Crystals of space group P-6m2 that contain germanium: minimum optical phonon frequency, volume per atom and maximum zone-centre phonon frequency without LO shift

For 8 crystals of space group P-6m2 that contain germanium we ran PBE calculations in the unnamed code. The table shows the resulting minimum optical phonon frequency, volume per atom and maximum zone-centre phonon frequency without LO shift. Unlike the other columns, the mean atomic mass is taken from the formula and not from the calculations.

```
crystal    min. optical phonon at Γ (cm⁻¹)  mean atomic mass (u)  volume per atom (Å³)  max. phonon at Γ, no LO shift (cm⁻¹)
ZnIn2GeO6                               67                  46.4                12.480                                   708
Ge3C                                    51                  57.5                18.036                                   769
Ge3Sn                                   35                  84.1                26.926                                   263
Ge2SnC                                  46                  69.0                20.103                                   605
SiGe3                                   50                  61.5                22.858                                   444
Ti4SiGe                                131                  48.7                15.466                                   346
La3ScGe3                                64                  97.1                28.866                                   242
SiGe                                    52                  50.4                21.994                                   469
```

Crystals with a larger volume per atom tend to have a higher mean atomic mass as well, though not in every case. Not every pair follows this. For SiGe3 the volume per atom is 22.858 Å³ and the mean atomic mass is 61.5 u. For Ge2SnC they are 20.103 Å³ and 69.0 u. So the larger volume per atom here comes with the lower mean atomic mass. The volume per atom ranges from 12.480 Å³ for ZnIn2GeO6 up to 28.866 Å³ for La3ScGe3.